## A table of net spin moment per atom, degree of spin polarisation near the Fermi level and density of states near the Fermi level for crystals that contain manganese

For 12 crystals that contain manganese I computed the net spin moment per atom, degree of spin polarisation near the Fermi level and density of states near the Fermi level with PBEsol in CP2K 2026.2. The table gives the results. All structures come from an earlier relaxation with r2SCAN. Only the mean atomic mass is not a calculated quantity here, since it follows from the formula.

\begin{tabular}{lrrrr}
\hline
crystal & mean atomic mass (u) & net moment per atom (μB) & degree of spin polarisation (\%) & DOS within 0.2 eV of the Fermi level (states/eV per atom) \\
\hline
Mn4GeTe5 (R-3m) & 93 & 1.95 & 19.9 & 0.322 \\
MnHO2 (Cmcm) & 22 & 1.00 & 100.0 & 0.345 \\
MnPtAs (P4\_2/mmc) & 108 & 1.49 & 5.6 & 0.424 \\
MnPtSb (P4\_2/mmc) & 124 & 1.49 & 10.5 & 0.446 \\
MnPtSn (P4\_2/mmc) & 123 & 1.44 & 14.3 & 0.451 \\
MnPtGe (P4\_2/mmc) & 108 & 1.39 & 6.7 & 0.461 \\
MnPtBi (P4\_2/mmc) & 153 & 1.51 & 12.5 & 0.476 \\
VMnO3 (R3c) & 31 & 1.20 & 96.6 & 0.580 \\
MnFeNi3Pd3 (Pmmm) & 76 & 1.24 & 43.5 & 0.649 \\
MnRhAs (P-62m) & 78 & 1.13 & 31.8 & 0.658 \\
Mn2As (P4/nmm) & 62 & 2.11 & 28.4 & 0.941 \\
ZrMn2 (cubic Laves) & 67 & 0.61 & 49.1 & 1.109 \\
\hline
\end{tabular}

The mean atomic mass and the degree of spin polarisation near the Fermi level tend to run against each other: a higher mean atomic mass mostly comes with a lower degree of spin polarisation near the Fermi level. MnPtBi and MnPtAs go against this. MnPtBi has the higher mean atomic mass of the two (153 u against 108 u), but its degree of spin polarisation near the Fermi level of 12.5 % is higher than the 5.6 % of MnPtAs. The series MnPtAs 5.6 %, MnPtSb 10.5 %, MnPtBi 12.5 % changes a single element down its group, and the degree of spin polarisation near the Fermi level rises step by step. Averaged over the 5 crystals that contain platinum, the degree of spin polarisation near the Fermi level is 9.9 %, against 52.8 % for the rest.